Using SevenNet with SevenNet-0, the volume per atom, formation energy and density were calculated for 13 crystals that contain zinc. The table below shows what came out. The mean atomic mass in the table comes from the formula of each crystal, not from the calculations.

| crystal | volume per atom (Å³) | formation energy (eV/atom) | mean atomic mass (u) | density (g/cm³) |
|---|---|---|---|---|
| ZnPt3SO5 (Pm) | 12.861 | -0.54 | 76.27 | 9.848 |
| ZnCdO2 (Pmc2_1) | 14.557 | -1.24 | 52.45 | 5.983 |
| MgZnIn4N4F4 (F-43m) | 14.631 | -0.80 | 48.64 | 5.521 |
| Cu2ZnSnSe4 (I-4) | 23.917 | -0.41 | 78.38 | 5.442 |
| ZnCd3Te2Se2 (Cmm2) | 31.292 | -0.55 | 101.97 | 5.411 |
| CaZn2O3 (I4/mmm) | 11.524 | -1.84 | 36.47 | 5.255 |
| Zn4TeSe3 (P-43m) | 25.081 | -0.65 | 78.25 | 5.181 |
| ZnCd2TeSeS (Pmm2) | 28.443 | -0.58 | 88.14 | 5.146 |
| MgZnGe4O10 (Amm2) | 11.084 | -1.75 | 33.76 | 5.058 |
| ZnGeAs2 (R3m) | 23.745 | -0.13 | 71.96 | 5.033 |
| MgZn2Te3 (P3m1) | 31.136 | -0.63 | 89.64 | 4.781 |
| Zn2SiO4 (I-42d) | 11.830 | -2.06 | 31.83 | 4.469 |
| MgZnO2 (P-4m2) | 12.380 | -2.06 | 30.42 | 4.080 |

The volume per atom spans a range from 11.084 Å³ for MgZnGe4O10 up to 31.292 Å³ for ZnCd3Te2Se2. These are the smallest and largest values in the table. The volume per atom and the mean atomic mass tend to go together here. In most cases, a crystal whose volume per atom is larger also has a mean atomic mass that is higher, although there can be exceptions. One exception is given by MgZnIn4N4F4 and ZnPt3SO5, with values of volume per atom of 14.631 Å³ and 12.861 Å³ and values of mean atomic mass of 48.64 u and 76.27 u. Here the crystal with the larger volume per atom, MgZnIn4N4F4, has the lower mean atomic mass. If we pick out the 4 crystals that contain tellurium, their mean volume per atom comes to 28.988 Å³. The others have a mean volume per atom of 15.170 Å³.